Crystals that contain palladium: calculated density of states near the Fermi level, mean nearest-neighbour distance and density

For 13 crystals that contain palladium, the density of states near the Fermi level, mean nearest-neighbour distance and density were calculated with PBE in VASP. The results are given in the following table. Unlike the other columns, the mean atomic mass derives from the chemical formula alone.

```
crystal,structure,mean atomic mass (u),DOS within 0.2 eV of the Fermi level (states/eV per atom),mean nearest-neighbour distance (Å),density (g/cm³)
LiGa6Pd,P4/mmm,66.5,0.31,2.6301,5.84
CoNiPd2Si2Ge2,Pm,66.5,0.31,2.3851,7.70
PdCu3N,Pm-3m,62.2,0.11,2.1057,8.78
HfFePdSi2,I-4m2,79.4,0.52,2.4447,8.99
Fe3Pd2,P4/mmm,76.1,0.75,2.6178,9.39
MnFe2Pd3,P4/mmm,81.0,0.73,2.6892,9.46
PdPt2RuSi4,Pm,88.7,0.28,2.4330,9.89
CuPd,P-3m1,85.0,0.59,2.5988,10.19
Cu3Pd7,C2,93.6,1.28,2.6783,10.72
NiPdPt2Ge4,Pm,105.7,0.31,2.4714,10.93
PdPt2IrSi4,Pm,100.1,0.25,2.4263,11.06
HfPd5,F-43m,118.4,0.71,2.7403,11.95
FeAuPd6,P4/mmm,111.4,0.98,2.7357,12.10
```

A tendency is apparent: where the mean nearest-neighbour distance is larger, the density of states near the Fermi level is usually higher as well. This does not hold for HfPd5 and Cu3Pd7. The mean nearest-neighbour distance is 2.7403 Å for HfPd5 and 2.6783 Å for Cu3Pd7, whereas the density of states near the Fermi level is 0.71 states/eV per atom for HfPd5 and 1.28 states/eV per atom for Cu3Pd7, so that the density of states near the Fermi level of HfPd5 is lower. MnFe2Pd3 and Cu3Pd7 have almost equal mean nearest-neighbour distances, 2.6892 Å and 2.6783 Å. Their densities of states near the Fermi level, however, are clearly different: 0.73 states/eV per atom and 1.28 states/eV per atom.